### Table of volume per atom, density and c-axis lattice thermal conductivity at 300 K for crystals of space group R-3m

The table below lists the volume per atom, density and c-axis lattice thermal conductivity at 300 K of 9 crystals of space group R-3m, calculated with PET-OMat-S in UPET 0.3.1. The mean atomic mass in the table is not a calculated result but follows directly from the chemical formula.

| crystal | volume per atom (Å³) | density (g/cm³) | mean atomic mass (u) | c-axis lattice thermal conductivity at 300 K (W/(m K)) |
|---|---|---|---|---|
| B | 7.23 | 2.48 | 11 | 168.2 |
| KYS2 | 26.19 | 3.05 | 48 | 2.4 |
| KYSe2 | 29.56 | 4.02 | 71 | 1.9 |
| KYO2 | 16.40 | 4.05 | 40 | 3.7 |
| KLaSe2 | 32.93 | 4.23 | 84 | 1.3 |
| NaLaSe2 | 28.97 | 4.58 | 80 | 1.0 |
| SrHgO2 | 21.13 | 6.29 | 80 | 12.0 |
| InTlS2 | 24.87 | 6.40 | 96 | 0.7 |
| GaAgO2 | 12.51 | 6.95 | 52 | 23.1 |

The crystals B and InTlS2 mark the two ends of the range in c-axis lattice thermal conductivity at 300 K, with 168.2 W/(m K) and 0.7 W/(m K), respectively. The data suggest an inverse link between c-axis lattice thermal conductivity at 300 K and volume per atom, in the sense that a smaller volume per atom is mostly found together with a higher c-axis lattice thermal conductivity at 300 K. A counterexample is provided by KYSe2 and InTlS2. The former has the higher c-axis lattice thermal conductivity at 300 K, 1.9 W/(m K) as opposed to 0.7 W/(m K), but the larger volume per atom, 29.56 Å³ as opposed to 24.87 Å³. Along the series KYO2 3.7 W/(m K), KYS2 2.4 W/(m K), KYSe2 1.9 W/(m K), in which a single element is replaced by the next one down its group, the c-axis lattice thermal conductivity at 300 K falls at each step.